### Computed band gap and maximum zone-centre phonon frequency without LO shift: crystals that contain cadmium

For this exercise we took 10 crystals that contain cadmium and calculated their band gap and maximum zone-centre phonon frequency without LO shift with PBE, using VASP. The results are in the table.

| crystal | structure | band gap (eV) | max. phonon at Γ, no LO shift (cm⁻¹) |
|---|---|---|---|
| Cd2AsCl | R-3m | 0.0 | 152 |
| Cd2AgRh | Heusler | 0.0 | 154 |
| CdSe | zinc blende | 0.5 | 156 |
| Zn2CdTe3 | Cmc2_1 | 0.9 | 170 |
| ZnCdSe2 | Pmn2_1 | 0.7 | 201 |
| Mg2CdAs2 | P-3m1 | 0.2 | 261 |
| MgCd2S3 | P3m1 | 1.5 | 345 |
| LiCdF3 | cubic perovskite | 2.6 | 445 |
| BeCdSi2P4 | I-4 | 1.4 | 510 |
| CdCO3 | R-3c | 2.6 | 1354 |

As a rule, a higher maximum zone-centre phonon frequency without LO shift went along with a larger band gap in this table. The rule was a tendency, and it had exceptions. Not all crystals followed this. Compared with Zn2CdTe3, Mg2CdAs2 had a higher maximum zone-centre phonon frequency without LO shift, 261 cm⁻¹ against 170 cm⁻¹, and still a smaller band gap, 0.2 eV against 0.9 eV.